### Crystals that contain indium: band gaps

We calculated the band gaps for 13 crystals that contain indium using PBE0 in PySCF, and the results are gathered in the table. Structures were relaxed with PBEsol first, and the properties were then calculated on those fixed structures with a different method. The mean atomic mass column is derived from the formula and is not a computed property.

| crystal | mean atomic mass (u) | band gap (eV) |
|---|---|---|
| Al2In2Bi3P (Pmm2) | 117.7 | 0.0 |
| GaInAs2 (P3m1) | 83.6 | 1.0 |
| AlIn2Sb3 (P3m1) | 103.7 | 1.4 |
| AlIn2As3 (P3m1) | 80.2 | 1.5 |
| AlIn3As2P2 (Pm) | 72.9 | 1.9 |
| InI (Cmcm) | 120.9 | 1.9 |
| InCuO2 (P6_3/mmc) | 52.6 | 2.0 |
| AlGa2InP4 (P3m1) | 50.6 | 2.4 |
| Al2GaInP4 (P3m1) | 45.3 | 2.6 |
| AlIn2P3 (P3m1) | 58.3 | 2.7 |
| ScGaInN3 (P3m1) | 45.3 | 3.5 |
| YAl2InN4 (C2/m) | 39.2 | 3.7 |
| LiInO2 (P6_3/mmc) | 38.4 | 3.8 |

At 3.8 eV, LiInO2 tops the table in band gap, while Al2In2Bi3P sits at the bottom with 0.0 eV. By and large, the band gap and the mean atomic mass move in opposite directions here: where the band gap is larger, the mean atomic mass is usually lower. InI runs against this trend. Its band gap is larger than that of GaInAs2 (1.9 eV against 1.0 eV), yet its mean atomic mass is higher (120.9 u against 83.6 u).